For 10 crystals of the NiAs type the table gives lattice parameter c, mean nearest-neighbour distance and density of states near the Fermi level. The numbers were calculated with TPSS, run in VASP.

```
crystal   c (Å)  mean nearest-neighbour distance (Å)  DOS within 0.2 eV of the Fermi level (states/eV per atom)
NiAs     4.9994                                 2.43                                                       0.54
NiSb     5.1033                                 2.58                                                       0.51
NiBi     5.1791                                 2.65                                                       0.64
NbC      5.6016                                 2.30                                                       0.52
NbN      5.9209                                 2.25                                                       0.28
GaP      6.1064                                 2.58                                                       0.37
VS       6.1357                                 2.38                                                       0.80
NbP      6.7727                                 2.55                                                       0.41
TaS      6.8080                                 2.53                                                       0.61
NbAs     7.0941                                 2.64                                                       0.37
```

Looking at density of states near the Fermi level, the range runs from 0.28 states/eV per atom for NbN up to 0.80 states/eV per atom for VS. Sorting by density of states near the Fermi level does not put the lattice parameter c in any recognisable order.